For 11 films with (010) faces, the work function and density of states near the Fermi level come from calculations with PW91 in SIESTA. The table collects them. All structures come from an earlier relaxation with PBEsol.

```json
[
  {"crystal": "CoNiSi2(010)", "crystal structure": "–", "film": "12 Å, Co at the surface", "work function (eV)": 3.895, "DOS within 0.2 eV of the Fermi level (states/eV per atom)": 0.48},
  {"crystal": "Ta2NbN3(010)", "crystal structure": "Imm2", "film": "9.0 Å", "work function (eV)": 4.348, "DOS within 0.2 eV of the Fermi level (states/eV per atom)": 0.52},
  {"crystal": "TiIrO4(010)", "crystal structure": "P2_1/c", "film": "9.2 Å", "work function (eV)": 6.542, "DOS within 0.2 eV of the Fermi level (states/eV per atom)": 0.46},
  {"crystal": "NiPtGe2(010)", "crystal structure": "Pmc2_1", "film": "11.9 Å", "work function (eV)": 4.540, "DOS within 0.2 eV of the Fermi level (states/eV per atom)": 0.50},
  {"crystal": "VNi2(010)", "crystal structure": "Immm", "film": "5.3 Å", "work function (eV)": 4.159, "DOS within 0.2 eV of the Fermi level (states/eV per atom)": 1.68},
  {"crystal": "CaZrCo4Si4(010)", "crystal structure": "C2/m", "film": "5.7 Å", "work function (eV)": 3.922, "DOS within 0.2 eV of the Fermi level (states/eV per atom)": 0.78},
  {"crystal": "Al5Ni2Cu3(010)", "crystal structure": "Cm", "film": "6.0 Å", "work function (eV)": 4.530, "DOS within 0.2 eV of the Fermi level (states/eV per atom)": 0.48},
  {"crystal": "YZrPt2(010)", "crystal structure": "Amm2", "film": "5.3 Å", "work function (eV)": 3.252, "DOS within 0.2 eV of the Fermi level (states/eV per atom)": 0.77},
  {"crystal": "ZrWSi(010)", "crystal structure": "Ima2", "film": "6.2 Å", "work function (eV)": 3.022, "DOS within 0.2 eV of the Fermi level (states/eV per atom)": 1.12},
  {"crystal": "AgAu3(010)", "crystal structure": "C2/m", "film": "8.6 Å", "work function (eV)": 4.562, "DOS within 0.2 eV of the Fermi level (states/eV per atom)": 0.25},
  {"crystal": "CoCuAg2(010)", "crystal structure": "C2/m", "film": "6.7 Å", "work function (eV)": 4.134, "DOS within 0.2 eV of the Fermi level (states/eV per atom)": 0.78}
]
```

The highest density of states near the Fermi level belongs to VNi2(010), at 1.68 states/eV per atom. The lowest belongs to AgAu3(010), at 0.25 states/eV per atom. The density of states near the Fermi level and the work function tend to move in opposite directions. A higher density of states near the Fermi level usually comes with a smaller work function. VNi2(010) and YZrPt2(010) go against this. VNi2(010) has a higher density of states near the Fermi level (1.68 states/eV per atom against 0.77 states/eV per atom), yet its work function is larger (4.159 eV against 3.252 eV).